We calculated the mean nearest-neighbour distance, density and lattice parameter c of 7 crystals of space group R3 that contain antimony. The method was PET-MAD-S 1.6. The program was UPET 0.3.1. The results are collected in the table below. Note the mean atomic mass in the table. It depends only on the formula and is not a calculation result.

\begin{tabular}{lrrrr}
\hline
crystal & mean nearest-neighbour distance (Å) & density (g/cm³) & c (Å) & mean atomic mass (u) \\
\hline
K6NbSbSe8 & 2.771 & 3.4 & 13.249 & 67.6 \\
SrSiSb & 2.788 & 4.4 & 11.604 & 79.2 \\
Na7Pt4Sb & 2.738 & 5.8 & 11.919 & 88.6 \\
Pd4Sb4TeSe3 & 2.659 & 7.9 & 11.137 & 106.4 \\
Pd4Sb4Te3Se & 2.699 & 8.1 & 11.382 & 114.5 \\
Au4SnSb & 2.854 & 13.8 & 13.564 & 171.4 \\
PtBiSb & 2.730 & 11.9 & 11.511 & 175.3 \\
\hline
\end{tabular}

A pattern appears when we sort by mean nearest-neighbour distance. As the mean nearest-neighbour distance becomes larger, the lattice parameter c mostly becomes larger. Some crystals may break the pattern. Here is one exception. The mean nearest-neighbour distance of SrSiSb is 2.788 Å, and that of K6NbSbSe8 is 2.771 Å. So SrSiSb has the larger mean nearest-neighbour distance. But the lattice parameter c of SrSiSb is smaller: 11.604 Å, compared with 13.249 Å for K6NbSbSe8. Which crystal has the largest lattice parameter c? The answer is Au4SnSb, with 13.564 Å. The smallest lattice parameter c is found for Pd4Sb4TeSe3, with 11.137 Å. Calculations like these cannot tell us whether every one of these crystals can be made. Some of them exist only on paper.